### Change in volume per atom, distance to the site's neighbours and maximum gap near the Fermi level of tungsten-doped crystals

This table holds calculated change in volume per atom, distance to the site's neighbours and maximum gap near the Fermi level for 16 tungsten-doped crystals. The method is PBE, the program VASP.

```
crystal     crystal structure                     defect  change in volume (%)  mean distance to neighbours (Å)  max. gap near the Fermi level (eV)
Sc2AlInO6                  R3  W-doped, cell of 40 atoms                −0.815                             2.13                                 2.7
Ta3NbO10                 Pmm2  W-doped, cell of 28 atoms                 0.076                             2.13                                 1.6
ScGaIn2O6                  R3  W-doped, cell of 40 atoms                −0.049                             2.12                                 2.4
ScGaO3                    R3c  W-doped, cell of 40 atoms                 1.266                             2.11                                 3.0
LaYTa2O8                   P2  W-doped, cell of 24 atoms                −0.317                             2.03                                 2.9
Ba2YTaO6                Fm-3m  W-doped, cell of 40 atoms                −0.457                             1.98                                 2.9
KLiTa2O6                   R3  W-doped, cell of 40 atoms                −0.999                             1.97                                 2.0
K2TaNbO6                 P4mm  W-doped, cell of 40 atoms                −1.739                             1.96                                 1.6
TaSbO5                   Amm2  W-doped, cell of 28 atoms                 0.843                             1.96                                 1.3
Li2HfMoO6                  R3  W-doped, cell of 40 atoms                 0.045                             1.94                                 2.5
Li2TaNbO6                Amm2  W-doped, cell of 40 atoms                −0.152                             1.94                                 2.8
BaSrLiReO6              F-43m  W-doped, cell of 40 atoms                 0.536                             1.94                                 1.8
NaLiNb2O6                  R3  W-doped, cell of 40 atoms                −0.543                             1.91                                 2.4
Ba3SrNb2O9              P-3m1  W-doped, cell of 30 atoms                −1.108                             1.91                                 2.6
LiIO3                    P6_3  W-doped, cell of 30 atoms                 1.916                             1.81                                 3.3
SrMoO4                 I4_1/a  W-doped, cell of 24 atoms                 0.162                             1.81                                 3.8
```

The 3 crystals that contain scandium have a mean distance to the site's neighbours of 2.12 Å, the others one of 1.95 Å. Across this table, maximum gap near the Fermi level and distance to the site's neighbours are not clearly related.